For 6 crystals of space group P-62m that contain oxygen, the density, lattice parameter a and band gap were calculated with PBEsol, using the unnamed plane-wave code. The results are collected in the table that follows.

```
crystal,density (g/cm³),a (Å),band gap (eV)
HfO,13.181,5.186,0.0
ZrO,7.074,5.250,0.0
TiO,5.269,4.956,0.0
Ca2PH3O6,2.840,6.476,1.4
BaSr5O6,5.439,6.170,2.8
Ca2H3NO6,2.811,6.303,2.9
```

Broadly speaking, lattice parameter a and band gap increase together in this table. The tendency does not hold everywhere. For Ca2PH3O6, the lattice parameter a is 6.476 Å, above the 6.170 Å of BaSr5O6, but the band gap of Ca2PH3O6, 1.4 eV, is smaller than that of BaSr5O6, 2.8 eV. With PBEsol, calculated band gaps usually come out smaller than experiment shows.